# Films with (110) faces: density of states near the Fermi level, work function and mean nearest-neighbour distance

The workflow computed density of states near the Fermi level, work function and mean nearest-neighbour distance for 13 films with (110) faces. It used PBE as the method and VASP 6.6.1 as the program. The results are collected in the following table.

| crystal | crystal structure | film | DOS within 0.2 eV of the Fermi level (states/eV per atom) | work function (eV) | mean nearest-neighbour distance (Å) |
|---|---|---|---|---|---|
| Co(110) | fcc | 10.0 Å | 1.2 | 4.4 | 2.4031 |
| Al2PtIr(110) | P4/mmm | 6.1 Å | 0.6 | 4.9 | 2.6179 |
| Ga2B5N7(110) | – | 9 Å, Ga at the surface | 0.2 | 3.1 | 1.6110 |
| ZnFeNiSn(110) | P4mm | 4.3 Å | 0.8 | 4.4 | 2.4839 |
| LiAg2(110) | – | 7 Å, Ag at the surface | 0.3 | 4.0 | 2.6438 |
| HfC(110) | rock salt | 11.5 Å | 0.4 | 3.7 | 2.2628 |
| Ta5Fe4Ni6(110) | – | 11 Å, Fe at the surface | 0.9 | 4.9 | 2.5583 |
| TiOs(110) | CsCl type | 13.0 Å | 0.6 | 4.6 | 2.6300 |
| Al2NiCu(110) | P4/mmm | 6.2 Å | 0.4 | 4.6 | 2.4966 |
| NiPt(110) | P4/mmm | 7.7 Å | 1.6 | 5.3 | 2.5924 |
| MgHg2(110) | I4/mmm | 11.1 Å | 0.3 | 4.0 | 2.9765 |
| Hf2NbC3(110) | – | 10 Å, Nb at the surface | 0.5 | 4.3 | 2.2226 |
| MgPb(110) | P4/mmm | 15.7 Å | 0.5 | 3.8 | 3.2043 |

The work function is largest for NiPt(110) (5.3 eV) and smallest for Ga2B5N7(110) (3.1 eV). The work function and the density of states near the Fermi level mostly rise together. Where the work function is larger, the density of states near the Fermi level is usually higher too. Al2PtIr(110) and Co(110) are an example of an exception. Although the work function of Al2PtIr(110) is larger, at 4.9 eV against 4.4 eV, its density of states near the Fermi level is lower, at 0.6 states/eV per atom against 1.2 states/eV per atom. Averaged over the 4 crystals that contain nickel, the work function is 4.8 eV. Averaged over the others, it is 4.1 eV.